### Computed minimum direct gap and ionisation energy for films with (110) faces

Here we report calculated minimum direct gap and ionisation energy for 7 films with (110) faces. All values come from PBEsol calculations run in VASP 6.6.1. All structures were taken from an earlier relaxation with r2SCAN.

| crystal | crystal structure | film | minimum direct gap (eV) | ionisation energy (eV) |
|---|---|---|---|---|
| Pb7SeS6(110) | C2/m | 8.3 Å | 1.2 | 4.7 |
| SiGe(110) | zinc blende | 9.9 Å, H-capped | 1.0 | 4.4 |
| NbN(110) | I4_1md | 17.5 Å | 0.3 | 3.0 |
| MgO(110) | rock salt | 14.9 Å | 2.2 | 4.7 |
| ZrCoBi(110) | half-Heusler | 4.4 Å | 0.5 | 4.0 |
| InSb(110) | zinc blende | 13.9 Å | 0.5 | 4.5 |
| AgGaS2(110) | I-42d | 8.2 Å | 1.8 | 6.0 |

Broadly, where the minimum direct gap is larger, the ionisation energy is higher too. The trend does not hold for SiGe(110) and InSb(110). Although the minimum direct gap of SiGe(110) is larger (1.0 eV versus 0.5 eV), its ionisation energy (4.4 eV) is lower than that of InSb(110) (4.5 eV). AgGaS2(110) has the highest ionisation energy in the table, at 6.0 eV, and NbN(110) has the lowest ionisation energy, at 3.0 eV.